Table entries give the volume per atom and elastic constant C11 for 13 crystals of space group P4/nmm. These values come from r2SCAN calculations carried out in the unnamed plane-wave code.

| crystal | volume per atom (Å³) | C11 (GPa) |
|---|---|---|
| TaNb | 18.03 | 263.5 |
| LaAuSb2 | 26.48 | 120.4 |
| BaClF | 23.42 | 77.0 |
| TaPO5 | 11.89 | 372.2 |
| LaMgBN | 15.85 | 142.3 |
| LiAlSi | 17.77 | 101.2 |
| LaGaRu | 22.96 | 155.5 |
| NaMgAs | 22.88 | 84.5 |
| ZrTiCu | 17.34 | 144.1 |
| BaGa2 | 28.11 | 62.0 |
| TaNbC2 | 11.18 | 604.3 |
| MoSiAs | 15.37 | 258.8 |
| VSiGe | 13.53 | 239.0 |

The elastic constant C11 and the volume per atom tend to move in opposite directions. The tendency does not hold for TaNb and LaMgBN. Of the two, TaNb has the higher elastic constant C11, at 263.5 GPa compared with 142.3 GPa. Its volume per atom, however, is larger: 18.03 Å³ compared with 15.85 Å³. LaGaRu and LiAlSi likewise do not follow the tendency. With 155.5 GPa, LaGaRu has a higher elastic constant C11 than LiAlSi, which reaches 101.2 GPa. The volume per atom of LaGaRu is nonetheless larger, at 22.96 Å³ against 17.77 Å³. The elastic constant C11 ranges from 62.0 GPa for BaGa2 to 604.3 GPa for TaNbC2.